The values in the table were obtained from sX-LDA calculations in VASP and cover the band gaps of 15 crystals that contain silicon. The crystal structures had been relaxed beforehand with r2SCAN. The mean atomic mass in the table was not a result of the calculations but followed from the formula of each crystal.

| crystal | mean atomic mass (u) | band gap (eV) |
|---|---|---|
| SiBPN4 (R3) | 18 | 5.3 |
| HfSi2SnO8 (Cmmm) | 40 | 4.5 |
| ZnSiO3 (R3m) | 28 | 4.0 |
| TiSiO4 (I-4m2) | 23 | 3.6 |
| SiGe6O8 (F-43m) | 39 | 3.0 |
| InCuSi2O6 (R3) | 33 | 2.8 |
| Si2SnPbO8 (Cmmm) | 43 | 2.6 |
| SiSn6O8 (F-43m) | 58 | 1.8 |
| SiSnPb2As4 (I-4) | 108 | 0.3 |
| SiSnPb2P4 (I-4) | 86 | 0.2 |
| NiPd2RuSi4 (Pm) | 61 | 0.0 |
| Si5Ge6Sn (P3m1) | 58 | 0.0 |
| CoPt2W2Si4 (P3m1) | 103 | 0.0 |
| WSiC2 (R3m) | 59 | 0.0 |
| CoNi2W2Si4 (P3m1) | 73 | 0.0 |

Across the table, the band gap was generally smaller for crystals whose mean atomic mass was higher. Comparing SiSnPb2As4 with NiPd2RuSi4 went against the tendency: the mean atomic mass of SiSnPb2As4 was higher (108 u against 61 u), yet its band gap was larger (0.3 eV against 0.0 eV). Splitting the table gave a mean band gap of 3.2 eV for the 7 crystals that contain oxygen and of 0.7 eV for the rest.